Calculations with PBE in VASP 6.6.1 supplied the distance to the site's neighbours and change in volume per atom of the 13 point defects in crystals that contain phosphorus shown in the table.

```
crystal       crystal structure                      defect  mean distance to neighbours (Å)  change in volume (%)
In3AsPN                    P3m1                    5.56% Sn                           2.5597                 0.692
Al2In2SbAs2P                 Pm                      25% Mg                           2.7060                -1.584
Ga8Sb3As2P3                  Pm  Se-doped, cell of 32 atoms                           2.6399                -0.236
CaCd2P2                   P-3m1   S-doped, cell of 30 atoms                           2.9027                 0.956
BP                  zinc blende  Ge-doped, cell of 54 atoms                           2.0587                 0.613
Al3P2N                     P3m1   O-doped, cell of 24 atoms                           1.7507                 6.464
In3SbP2                    C222                      25% Si                           2.6171                 0.969
Al2Ga2As3P                 P3m1                    16.7% Te                           2.8600                 6.100
AlGa5P2N4                    Cm                       25% C                           2.0380                 0.437
Ga4P3N                       Cm                     8.33% C                           2.0325                -3.438
Ga2In4As4PN                C222                     12.5% S                           2.5856                 0.070
GaB2P3                   Cmc2_1                    12.5% Si                           2.2203                 3.824
Al3PN2                     P3m1                     8.33% C                           1.9745                -0.096
```

The table shows no clear relation between the distance to the site's neighbours and the change in volume per atom. Although their distance to the site's neighbours is almost equal (2.9027 Å for S-doped CaCd2P2, 2.8600 Å for Al2Ga2As3P with 16.7% Te), the two crystals differ markedly in change in volume per atom, with 0.956 % and 6.100 %.